The ionisation energy and minimum direct gap below were calculated for 10 films with (001) faces with PBE, using VASP 6.6.1.

```
crystal	crystal structure	film	ionisation energy (eV)	minimum direct gap (eV)
TiGe2O6(001)	C2	17.6 Å	8.124	3.902
SiO2(001)	P4_32_12	8.8 Å	8.090	3.620
KIO4(001)	I4_1/a	9.7 Å	7.837	2.496
WPbO4(001)	I4_1/a	12.2 Å	7.326	3.301
CsClO4(001)	F-43m	8.1 Å	7.076	5.334
ScAl2InO6(001)	P2_1/c	10.3 Å	6.915	1.747
CsGaS2(001)	C2/c	11.1 Å	5.226	2.643
PdTe2(001)	Pa-3	6.7 Å	4.870	0.430
HfO2(001)	rutile	4.8 Å	4.756	2.528
Si(001)	Ia-3	6.7 Å, H-capped	4.393	1.137
```

As ionisation energy rises, minimum direct gap mostly rises too. Compare SiO2(001) with CsClO4(001). With 8.090 eV, SiO2(001) has the higher ionisation energy (against 7.076 eV), yet its minimum direct gap of 3.620 eV is smaller than the 5.334 eV of CsClO4(001).